**Table of distance to the site's neighbours and density of states near the Fermi level for point defects in crystals that contain scandium**

Calculated values only: distance to the site's neighbours and density of states near the Fermi level of 17 point defects in crystals that contain scandium, obtained with the unnamed code at the PBEsol level.

```
crystal   crystal structure                                                               defect  mean distance to neighbours (Å)  DOS within 0.4 eV of the Fermi level (states/eV per atom)
Sc9ZrIn2             P4/mmm                                                             11.1% Hf                            3.128                                                        1.3
ScInCu             P6_3/mmc                                           Nb-doped, cell of 36 atoms                            2.990                                                        0.6
ScAl                   R-3m  Zn-doped, +4.5% biaxial strain in the (111) plane, cell of 32 atoms                            2.946                                                        0.6
ScNi2           cubic Laves                                           Ca-doped, cell of 24 atoms                            2.909                                                        0.8
Y2Sc2Si3              P-6m2                                            P-doped, cell of 28 atoms                            2.898                                                        0.6
LaScPd6              P4/mmm                                           In-doped, cell of 32 atoms                            2.861                                                        0.2
ScTe              NiAs type                        25% S, +1% biaxial strain in the (0001) plane                            2.764                                                        0.7
ScRu              CsCl type                                                             6.25% Zr                            2.732                                                        0.8
ScAgGe                P-62m                                           Ga-doped, cell of 54 atoms                            2.699                                                        0.3
ScS               rock salt                                            Y-doped, cell of 54 atoms                            2.660                                                        0.5
ScIrAs                P-62m                                                              11.1% S                            2.599                                                        0.4
Sc3InN2            P6_3/mmc                                                                25% P                            2.497                                                        0.4
ScB2                 P6/mmm                                           Mn-doped, cell of 24 atoms                            2.423                                                        0.3
ScN               rock salt                                           Cd-doped, cell of 54 atoms                            2.357                                                        0.1
ScTaC2                 R-3m                                            B-doped, cell of 28 atoms                            2.302                                                        0.2
YSc4N5               I4/mmm                                           Zr-doped, cell of 50 atoms                            2.224                                                        0.1
Sc4InN3            P6_3/mmc                                           Zr-doped, cell of 48 atoms                            2.159                                                        0.3
```

- At 3.128 Å, the distance to the site's neighbours of Sc9ZrIn2 with 11.1% Hf is the largest in the set, while Zr-doped Sc4InN3 sits at the bottom with 2.159 Å.
- Sorting by distance to the site's neighbours puts the crystals roughly, but not strictly, in order of rising density of states near the Fermi level.
- Not every pair fits. In-doped LaScPd6 has 2.861 Å for the distance to the site's neighbours and ScIrAs with 11.1% S has 2.599 Å, but the density of states near the Fermi level of In-doped LaScPd6 (0.2 states/eV per atom) is lower than that of ScIrAs with 11.1% S (0.4 states/eV per atom).
- The 4 crystals that contain nitrogen have a mean distance to the site's neighbours of 2.309 Å. The others average 2.762 Å.